# Table of band gaps for a set of crystals that contain arsenic

Using GPAW with HSE06@PBE, we computed the band gaps for a set of 10 crystals that contain arsenic, listed in the table that follows. The geometries used here come from an earlier relaxation with PBE. One column, the mean atomic mass, is simply worked out from the formula rather than calculated.

```
crystal       structure  band gap (eV)  mean atomic mass (u)
AlGaIn4As2P4         Cm           1.10                 69.14
Y3ZnTlAs3P          R3m           1.37                 88.02
Al5GaSb4AsP          Pm           1.05                 66.46
Al2SbAs           P-4m2           1.29                 62.66
SrAgAsS3             Cc           2.99                 61.10
Al5GaAs3P3           Cm           2.13                 43.53
Al4In4SbAs7          Pm           0.91                 75.84
Na3AsSe4        P-42_1c           1.36                 57.47
Al5GaAs6           P3m1           1.90                 54.51
AlInAsP            Pmm2           1.58                 61.92
```

Sorting the table by band gap shows that the mean atomic mass mostly goes the other way, so a larger band gap tends to go with a lower mean atomic mass. An exception to this trend shows up with Y3ZnTlAs3P and Al5GaSb4AsP. Although Y3ZnTlAs3P has the larger band gap of the two (1.37 eV against 1.05 eV), its mean atomic mass is higher, at 88.02 u against 66.46 u.

Y3ZnTlAs3P and Na3AsSe4 have nearly the same band gap (1.37 eV and 1.36 eV), but their values of mean atomic mass differ clearly: 88.02 u against 57.47 u. SrAgAsS3 stands out with the largest band gap in the table (2.99 eV), and Al4In4SbAs7 has the smallest band gap (0.91 eV). Of all the crystals, 3 contain antimony. Their mean band gap is 1.08 eV, against 1.78 eV for the remaining ones.